Below are 11 point defects in crystals that contain tungsten. For each one the table gives the outward shift of the neighbours and maximum shift of a host atom, as calculated with PET-OMat-S in UPET.

```
crystal     crystal structure                                                            defect  mean outward shift of neighbours (Å)  max. shift of a host atom (Å)
VWSi2C4                  P3m1                C vacancy (next to 3 Si and 1 V), cell of 31 atoms                                -0.102                           0.30
WMoO6                    P4mm                                Mo-on-W antisite, cell of 32 atoms                                -0.019                           0.04
WGe2                   I4/mmm                                W-on-Ge antisite, cell of 27 atoms                                -0.020                           0.06
Ta2WMoP4                   Cm          P vacancy (next to 1 Mo, 2 Ta and 3 W), cell of 23 atoms                                 0.013                           0.09
ReWO6                  P4/mmm                                W-on-Re antisite, cell of 32 atoms                                 0.021                           0.02
WMoSi4                   C2/m         Si vacancy (next to 3 Mo, 5 Si and 2 W), cell of 35 atoms                                -0.003                           0.12
ZrWBC                     R3m                                      Zr vacancy, cell of 27 atoms                                -0.046                           0.13
WMoSi3Ge                 P4mm                                W-on-Ge antisite, cell of 24 atoms                                 0.000                           0.02
W2MoSi4Ge2                 Cm               W vacancy (next to 5 Ge and 5 Si), cell of 26 atoms                                -0.043                           0.13
TaWC                     P3m1                                Ta-on-W antisite, cell of 27 atoms                                 0.004                           0.02
W2MoSi5Ge                  Cm  Ge-on-Si antisite (next to 1 Mo, 5 Si and 4 W), cell of 27 atoms                                 0.022                           0.03
```

A larger outward shift of the neighbours mostly comes with a smaller maximum shift of a host atom in this table, though not in every case. Exceptions exist. Take the P vacancy in Ta2WMoP4: its outward shift of the neighbours, 0.013 Å, is larger than that of the Mo-on-W antisite in WMoO6, -0.019 Å. Yet its maximum shift of a host atom, 0.09 Å, is larger than that of the Mo-on-W antisite in WMoO6, 0.04 Å. The 3 crystals that contain carbon have a mean outward shift of the neighbours of -0.048 Å. The rest average -0.004 Å. The largest outward shift of the neighbours in the table belongs to the Ge-on-Si antisite in W2MoSi5Ge (0.022 Å). The smallest outward shift of the neighbours belongs to the C vacancy in VWSi2C4 (-0.102 Å).